Change in volume per atom and distance to the site's neighbours of chromium-doped crystals that contain nitrogen

Below are the change in volume per atom and distance to the site's neighbours of 6 chromium-doped crystals that contain nitrogen. They come from r2SCAN calculations in VASP 6.6.1.

```
crystal     crystal structure                      defect  change in volume (%)  mean distance to neighbours (Å)
MoN                    P6_3mc  Cr-doped, cell of 32 atoms                 −1.04                            2.121
Hf3N4                   I-43d  Cr-doped, cell of 28 atoms                 −0.59                            2.294
Ge3Sn3N8                 R-3m  Cr-doped, cell of 28 atoms                  0.08                            1.921
Si3Ge2SnN8                 Pm  Cr-doped, cell of 28 atoms                  0.44                            1.850
Si2SnN4                    Pm  Cr-doped, cell of 28 atoms                  1.72                            1.828
Si3N4                  P6_3/m  Cr-doped, cell of 28 atoms                  1.76                            1.838
```

For change in volume per atom, Cr-doped Si3N4 stands at the top with 1.76 %. Cr-doped MoN stands at the bottom with −1.04 %. Distance to the site's neighbours and change in volume per atom mostly run in opposite directions. A larger distance to the site's neighbours usually comes with a smaller change in volume per atom. Cr-doped Hf3N4 and Cr-doped MoN go against this trend. The distance to the site's neighbours of Cr-doped Hf3N4 is larger (2.294 Å against 2.121 Å). Yet its change in volume per atom is larger: −0.59 % against −1.04 %. For the 3 crystals that contain silicon, the change in volume per atom averages 1.31 %. The remaining crystals average −0.52 %. Cr-doped Si3Ge2SnN8 and Cr-doped Si3N4 have nearly the same distance to the site's neighbours, 1.850 Å and 1.838 Å. Their changes in volume per atom differ clearly: 0.44 % and 1.76 %.